Results for point defects in crystals that contain silicon: defect formation energy and maximum gap near the Fermi level

The defect formation energy and maximum gap near the Fermi level of 11 point defects in crystals that contain silicon follow, all computed in GPAW 26.7.0 with PBEsol.

| crystal | crystal structure | defect | defect formation energy (eV) | max. gap near the Fermi level (eV) |
|---|---|---|---|---|
| Ge2SiN4 | Imma | Ge vacancy (4-fold site), cell of 27 atoms | 7.766 | 1.8 |
| Si3N4 | I-43d | N interstitial, cell of 29 atoms | 6.719 | 2.0 |
| Mg4SiGeO8 | P3m1 | Si-on-Mg antisite (site 2 of 2), cell of 28 atoms | 5.150 | 1.8 |
| Si5GeC6 | P3m1 | C vacancy (site 4 of 6), cell of 47 atoms | 3.896 | 0.3 |
| Si2GeO6 | C2 | Ge-on-Si antisite, cell of 36 atoms | 3.458 | 4.5 |
| SiGe3 | R3m | Si interstitial, cell of 29 atoms | 3.261 | 0.2 |
| Si2GeSnO8 | Cmm2 | O interstitial, cell of 25 atoms | 2.726 | 2.7 |
| HfSi4GeN8 | I-4 | Ge-on-Si antisite, cell of 28 atoms | 2.295 | 2.3 |
| ZrPtSi | half-Heusler | Cu interstitial, cell of 25 atoms | 1.346 | 0.6 |
| Si7Ge | Amm2 | H interstitial, cell of 33 atoms | 1.319 | 0.3 |
| Si3Ge3N8 | P-6 | O interstitial, cell of 29 atoms | 1.124 | 3.0 |

Of all entries, the Si interstitial in SiGe3 shows the smallest maximum gap near the Fermi level, 0.2 eV, and the Ge-on-Si antisite in Si2GeO6 the largest maximum gap near the Fermi level, 4.5 eV. The table shows no consistent connection between maximum gap near the Fermi level and defect formation energy. Of the crystals listed, 3 contain oxygen. Their mean maximum gap near the Fermi level is 3.0 eV, that of the others 1.3 eV. All defects here carry no charge, and their energies assume exchange of atoms with the pure elements.